This table lists the elastic constant C12 and volume per atom of 12 crystals that contain arsenic. All values were calculated with PET-MAD-S 1.6 in UPET 0.3.1.

```
crystal            C12 (GPa)  volume per atom (Å³)
Al2Ga2Sb3As (R3m)       34.5                 27.51
In2AsP (R3m)            42.2                 27.05
In2AsP (P-4m2)          29.2                 27.03
AlInAs2 (P3m1)          46.3                 25.59
MgIn2As2 (R-3m)         35.1                 24.84
AgSn2As2 (R-3m)         40.6                 23.82
Ga2AsP (P-4m2)          22.4                 21.50
Al4AsP3 (R3m)           46.7                 21.10
ZnSiAsP (R3m)           53.6                 20.40
NbAs (NiAs type)        73.6                 17.53
TaAs (I4_1md)          107.4                 17.33
Nb6AlAs (Pm-3)          84.8                 17.25
```

Of the crystals listed, TaAs has the highest elastic constant C12 (107.4 GPa) and Ga2AsP the lowest (22.4 GPa). The elastic constant C12 and the volume per atom mostly move in opposite directions: a higher elastic constant C12 usually comes with a smaller volume per atom. In2AsP (R3m) and Ga2AsP go against this tendency. In2AsP (R3m) has the higher elastic constant C12 of the two (42.2 GPa against 22.4 GPa), yet its volume per atom (27.05 Å³) is larger than that of Ga2AsP (21.50 Å³).